The table below lists the minimum direct gaps of 18 crystals of space group Fm-3m, as I calculated them with PBE in VASP. The structures used here were relaxed beforehand with PBEsol. The mean atomic mass is listed for reference and follows from the formula alone.

```
crystal     minimum direct gap (eV)  mean atomic mass (u)
BaSrHf2O6                      3.68                    68
BaSrZr2O6                      3.29                    50
Ca2TiSnO6                      3.23                    34
Ba2TiSnO6                      3.01                    54
La2TiZnO6                      2.62                    49
Cs2CdPbBr6                     2.59                   106
Sr2HfTiO6                      2.56                    50
K2SnCl6                        2.45                    46
Ba2ZrPbO6                      2.44                    67
Ba2HfTiO6                      2.43                    60
Cs2TiCl6                       2.29                    58
Cs2LuAgI6                      2.27                   131
La2TiCdO6                      2.21                    53
BaSrTi2O6                      1.82                    42
ZrSn2PbO6                      1.82                    63
MgAg6Cl8                       1.16                    64
K2SnBr6                        1.13                    75
K2GaAgCl6                      0.74                    47
```

There is no clear tendency linking the minimum direct gap with the mean atomic mass among these crystals. The minimum direct gap of BaSrHf2O6, 3.68 eV, is the largest in the table, and that of K2GaAgCl6, 0.74 eV, is the smallest.